Films with (110) faces: band gap, surface energy and electron affinity

We use the unnamed code to calculate, with PBEsol, the band gap, surface energy and electron affinity of 7 films with (110) faces. The table collects the results.

```
crystal        crystal structure    film  band gap (eV)  surface energy (J/m²)  electron affinity (eV)
Ca2Ge3O8(110)               C2/m  15.4 Å           3.02                    1.0                   3.636
AlP(110)             zinc blende   7.7 Å           1.33                    1.0                   4.460
BeTe(110)            zinc blende   9.9 Å           1.45                    0.5                   3.833
In2GeTe(110)               I-42d   4.5 Å           1.22                    0.4                   3.760
CdTe(110)            zinc blende  20.6 Å           1.03                    0.3                   4.200
HgZnTe2(110)               I-42d   8.9 Å           1.14                    0.2                   3.909
CuI(110)             zinc blende  14.8 Å           1.49                    0.2                   3.130
```

- The electron affinity ranges from 3.130 eV for CuI(110) to 4.460 eV for AlP(110).
- Crystals with a larger electron affinity mostly have a smaller band gap.
- The tendency fails for AlP(110) against HgZnTe2(110): the electron affinity of AlP(110) is larger (4.460 eV versus 3.909 eV), and still its band gap is larger (1.33 eV versus 1.14 eV).